### Calculated Fermi velocity and lattice parameter a of crystals of the Cu3Au type that contain palladium

For 9 crystals of the Cu3Au type that contain palladium, the Fermi velocity and lattice parameter a were calculated with r2SCAN+rVV10 using VASP 6.6.1, and the values are given below.

```
crystal  mean Fermi velocity (×10⁵ m/s)   a (Å)
MgPd3                             3.322  3.9188
HgPd3                             3.594  4.0016
FePd3                             3.685  3.8493
InPd3                             3.727  3.9897
LuPd3                             4.473  4.0401
YPd3                              4.695  4.0847
LaPd3                             7.763  4.1848
Au3Pd                             9.108  4.0553
Cd3Pd                            12.478  4.1889
```

A tendency is seen for the Fermi velocity to rise with the lattice parameter a: a larger lattice parameter a mostly goes with a higher Fermi velocity. An exception is found in MgPd3 and FePd3: the lattice parameter a of MgPd3 is larger (3.9188 Å against 3.8493 Å), yet its Fermi velocity is lower (3.322 ×10⁵ m/s against 3.685 ×10⁵ m/s).

A clear difference in Fermi velocity is found between LaPd3 (7.763 ×10⁵ m/s) and Cd3Pd (12.478 ×10⁵ m/s), despite a nearly identical lattice parameter a of 4.1848 Å and 4.1889 Å. The lattice parameter a ranges from 3.8493 Å for FePd3 to 4.1889 Å for Cd3Pd.